The density and Fermi velocity given here for 14 crystals that contain aluminium were obtained by calculation, using PBE as implemented in CP2K. It is common for PBE to give slightly larger volumes than measurements do, and correspondingly slightly lower densities.

```
crystal,structure,density (g/cm³),mean Fermi velocity (×10⁵ m/s)
Ta2AlCu,P4/mmm,11.765,3.53
ZrHfAlNi,F-43m,8.360,2.01
Al2CuPt,P-3m1,7.847,8.39
NbAlCo2,P4/mmm,7.640,3.73
AlRh,P3m1,7.297,4.57
AlAg,Pmmn,6.599,9.58
AlAg,P4/nmm,6.541,9.07
NbAlTe2,P-3m1,6.236,3.46
Al2CoCu,P4mm,5.623,4.87
Al3Rh,P4/mmm,4.984,7.34
Al3Ag,P4/mmm,4.666,11.02
Al3Ag,Cmmm,4.651,10.85
AlAs,rock salt,4.517,7.47
AlP,WC type,2.854,11.46
```

The density ranges from 2.854 g/cm³ for AlP to 11.765 g/cm³ for Ta2AlCu. In most cases, a crystal whose Fermi velocity is higher has a density that is lower, although there are exceptions. Not every pair follows the trend. Al2CuPt, whose Fermi velocity is higher than that of NbAlTe2 (8.39 ×10⁵ m/s versus 3.46 ×10⁵ m/s), has a density of 7.847 g/cm³, which is higher than the 6.236 g/cm³ found for NbAlTe2. Another case is AlAg (Pmmn), whose Fermi velocity of 9.58 ×10⁵ m/s is higher than the 7.34 ×10⁵ m/s of Al3Rh, while its density, 6.599 g/cm³, is higher than the 4.984 g/cm³ of Al3Rh. For the 3 crystals in the table that contain copper, the density averages 8.412 g/cm³, while the remaining crystals average 5.850 g/cm³.